For 17 crystals that contain selenium, the table gives the formation energy, density and volume per atom. These values come from calculations with AM05, carried out in VASP 6.6.1.

```
crystal         structure  formation energy (eV/atom)  density (g/cm³)  volume per atom (Å³)
LiGaSeS        I2_12_12_1                      -0.934            3.609                 21.59
InAgSe2              R-3m                      -0.312            7.256                 21.78
Sn3PbSe4            Pm-3m                      -0.443            6.756                 27.01
Cd4TeSeS2            P3m1                      -0.507            5.298                 28.22
Na2LiCuSe2          P-6m2                      -0.819            3.775                 20.12
Cd4TeSe2S              Pm                      -0.524            5.474                 29.09
Pb4Se3S             Pm-3m                      -0.529            8.159                 27.93
Ba2MgWSe6           Fm-3m                      -1.001            6.101                 26.04
Al3InSe4            Pm-3m                      -0.351            5.042                 21.07
CsBSe3             P2_1/c                      -0.585            4.182                 30.23
VCu3SeS3              R3m                      -0.552            4.412                 19.61
VCu3Se3S              R3m                      -0.499            5.109                 20.74
Ga2GeSe             I-42d                      -0.271            5.082                 23.77
K2Na3Ag3Se4            Cm                      -0.699            3.872                 28.12
LiAlSe2             I-42d                      -1.039            3.413                 23.34
ThGeSe             I4/mmm                      -1.304            9.105                 23.32
ZnCdCu4Ge2Se8        Amm2                      -0.326            5.628                 22.29
```

Knowing the volume per atom of a crystal in this table tells us little about its density. We use the fact that density is the mean atomic mass over the volume per atom. Taking the mass in u and the volume in Å³, the density in g/cm³ is this ratio multiplied by 1.6605. If we separate out the 4 crystals that contain copper, their mean volume per atom is 20.69 Å³, against 25.50 Å³ for the rest.